# Calculated ionisation energy, minimum direct gap and electron affinity for films that contain oxygen

For 6 films that contain oxygen, the table gives the ionisation energy, minimum direct gap and electron affinity. These values come from calculations with MS2, carried out in GPAW. The structures used here were not relaxed with the same method. They had been relaxed earlier with r2SCAN.

| crystal | crystal structure | film | ionisation energy (eV) | minimum direct gap (eV) | electron affinity (eV) |
|---|---|---|---|---|---|
| PbSO3(010) | P2_1/m | 8.0 Å | 6.13 | 2.8 | 3.4 |
| SiGeO4(100) | P2_1 | 4.3 Å | 8.54 | 4.9 | 3.8 |
| SiO2(0001) | P3_221 | 9.1 Å | 8.51 | 4.3 | 4.3 |
| Li2O(111) | antifluorite | 7.9 Å | 3.99 | 3.1 | 0.9 |
| HfO2(100) | P4_2/nmc | 8.8 Å | 5.17 | 3.5 | 1.7 |
| Rb2CO3(10-11) | P6_3/mcm | 6.1 Å | 3.21 | 2.6 | 0.6 |

No crystal in the table exceeds SiGeO4(100) in minimum direct gap, which reaches 4.9 eV there, and none falls below Rb2CO3(10-11), at 2.6 eV. The minimum direct gap and the ionisation energy tend to move together. A larger minimum direct gap usually comes with a higher ionisation energy, but not in every case. The tendency does not always hold. For Li2O(111) the minimum direct gap is 3.1 eV, for PbSO3(010) it is 2.8 eV. The ionisation energy of Li2O(111) is 3.99 eV, which is lower than the 6.13 eV of PbSO3(010).